**The band gaps of crystals that contain lead**

The table below lists the band gaps of 19 crystals that contain lead, calculated with PW91 in GPAW. The geometries had been optimized with PBEsol prior to the calculations reported here. The mean atomic mass in the table is not a calculated result but follows directly from the chemical formula.

```
crystal              mean atomic mass (u)  band gap (eV)
ZrAl2PbO6 (Imm2)                    44.84          2.307
SiGeSnPbO8 (Pmmm)                   46.22          0.000
Sr3PbF8 (C2/m)                      51.84          5.135
SiGePb2O8 (P3m1)                    53.59          0.000
BaTi2PbO6 (Amm2)                    53.63          1.806
AgPbF6 (P-1)                        53.63          0.000
Ba2ZrPbO6 (P4/mmm)                  66.91          0.646
PbZrO3 (P4mm)                       69.28          2.187
Pb2TeSeO6 (Pm)                      71.70          2.503
SnPbO3 (P4mm)                       74.78          1.298
ZrHfPb2O6 (P4mm)                    78.01          2.195
BaPbO3 (Imma)                       78.51          0.268
PbF2 (Pnma)                         81.73          4.290
Nb4Co4SnPb3 (P-43m)                112.31          0.967
CaPbTe2 (P4/mmm)                   125.62          1.066
Pb3Te2S (I4/mmm)                   151.48          0.300
HgPb2Te2Se (P3m1)                  158.19          0.662
SnPb4Te5 (C2/m)                    158.55          0.566
SiPbBi2 (R3m)                      163.31          0.000
```

Of the crystals in the table, 3 contain fluorine. Their mean band gap is 3.142 eV, against 1.048 eV for the others. The band gap and the mean atomic mass show no clear relation in this table.